Table of net spin moment per atom and density of states near the Fermi level for crystals that contain copper

7 crystals that contain copper listed. Their net spin moment per atom and density of states near the Fermi level were calculated with AM05, run in VASP 6.6.1. Structures were relaxed beforehand with a different method, PBE. Mean atomic mass is not a calculated result. It follows from the formula.

\begin{tabular}{lrrr}
\hline
crystal & net moment per atom (μB) & DOS within 0.2 eV of the Fermi level (states/eV per atom) & mean atomic mass (u) \\
\hline
CoCu (P3m1) & 0.8 & 0.83 & 61 \\
Al3CoCuRu (Amm2) & 0.1 & 0.48 & 51 \\
Co2Ni3Cu2 (R3m) & 0.7 & 1.07 & 60 \\
RbAlCuN2 (P-4m2) & 0.1 & 0.56 & 41 \\
Co5Cu3 (P-6m2) & 1.0 & 0.85 & 61 \\
Fe4Ni2Cu (R-3m) & 1.7 & 1.17 & 58 \\
ZnCuO2 (Pmc2\_1) & 0.2 & 0.77 & 40 \\
\hline
\end{tabular}

Net spin moment per atom and density of states near the Fermi level tend to rise together here. There are exceptions. CoCu is an exception with respect to Co2Ni3Cu2. Its net spin moment per atom is larger (0.8 μB against 0.7 μB), but its density of states near the Fermi level is lower (0.83 states/eV per atom against 1.07 states/eV per atom).